The table below lists 16 point defects in crystals that contain tungsten with their defect formation energy and density of states near the Fermi level, all of them calculated with PBEsol in VASP.

| crystal | crystal structure | defect | defect formation energy (eV) | DOS within 0.4 eV of the Fermi level (states/eV per atom) |
|---|---|---|---|---|
| WMoSi4 | Cmme | W-on-Mo antisite, cell of 36 atoms | 0.5 | 0.12 |
| W4MoSi10 | Immm | Mo-on-W antisite (site 1 of 2), cell of 30 atoms | −0.5 | 0.12 |
| Al5CuWMo | P4/mmm | Mo vacancy, cell of 31 atoms | 2.1 | 0.25 |
| W3MoB8 | P3m1 | B vacancy (site 8 of 8), cell of 47 atoms | −0.4 | 0.28 |
| WMo2C3 | P-6m2 | Mo vacancy, cell of 23 atoms | 6.4 | 0.28 |
| WMoC2 | Pmm2 | Mo vacancy, cell of 31 atoms | 6.5 | 0.30 |
| Ti2Al12WMo | I4/mmm | Mo-on-Ti antisite, cell of 32 atoms | 0.5 | 0.34 |
| NbW2Si6 | C222 | Si vacancy (next to 3 Nb, 5 Si and 2 W), cell of 35 atoms | 2.0 | 0.34 |
| WMo7N8 | Cm | Mo vacancy (site 5 of 5), cell of 31 atoms | 1.2 | 0.42 |
| Nb2VWO8 | Cmm2 | O vacancy (site 4 of 4), cell of 23 atoms | 6.0 | 0.44 |
| W3Mo2N5 | P-6m2 | W vacancy (site 2 of 2), cell of 39 atoms | −1.5 | 0.46 |
| W4MoN5 | P-6m2 | N vacancy (site 2 of 3), cell of 39 atoms | 0.3 | 0.46 |
| Pt6WMo2 | C2/m | W-on-Mo antisite, cell of 27 atoms | 0.1 | 0.54 |
| TiWMoC2 | R3m | H interstitial, cell of 36 atoms | −0.5 | 0.55 |
| TaCoW2 | F-43m | Ta vacancy, cell of 31 atoms | 2.8 | 0.86 |
| Re2W | P-3m1 | W vacancy, cell of 23 atoms | 2.3 | 0.88 |

If you split the table, the 12 crystals that contain molybdenum come to a mean density of states near the Fermi level of 0.34 states/eV per atom, and the rest to 0.63 states/eV per atom. In this table the density of states near the Fermi level and the defect formation energy don't show any clear relation to each other. The energies are for atoms exchanged with the pure elements, and the defects are neutral.